Mean nearest-neighbour distance and density of crystals that contain copper

For 9 crystals that contain copper, the mean nearest-neighbour distance and density were calculated with PBEsol using VASP. The values are given below.

| crystal | structure | mean nearest-neighbour distance (Å) | density (g/cm³) |
|---|---|---|---|
| AlNiCu3 | Cm | 2.504 | 7.75 |
| CaCu2GeTe4 | Ama2 | 2.622 | 5.89 |
| NaHfCu3Se4 | P-43m | 2.504 | 5.70 |
| Al4Ni3Cu | Cmmm | 2.488 | 6.01 |
| NaCuO4 | Amm2 | 1.855 | 3.76 |
| Al4CuRu | P2_1/m | 2.485 | 4.72 |
| CuAg5Sn6 | P-3m1 | 2.744 | 8.38 |
| TaCuS3 | Pnma | 2.265 | 5.95 |
| RbCu4Te3 | P4/mmm | 2.713 | 6.52 |

Of all entries, CuAg5Sn6 has the largest mean nearest-neighbour distance, at 2.744 Å, while NaCuO4 has the smallest mean nearest-neighbour distance, at 1.855 Å. Mean nearest-neighbour distance and density follow each other loosely: the crystals with a larger mean nearest-neighbour distance are mostly those with a higher density. A counterexample is given by CaCu2GeTe4 and Al4Ni3Cu. Although CaCu2GeTe4 has the larger mean nearest-neighbour distance (2.622 Å against 2.488 Å), a lower density is obtained for it (5.89 g/cm³ against 6.01 g/cm³). Similar mean nearest-neighbour distance does not mean similar density here: AlNiCu3 and Al4CuRu are at 2.504 Å and 2.485 Å in mean nearest-neighbour distance, but at 7.75 g/cm³ and 4.72 g/cm³ in density.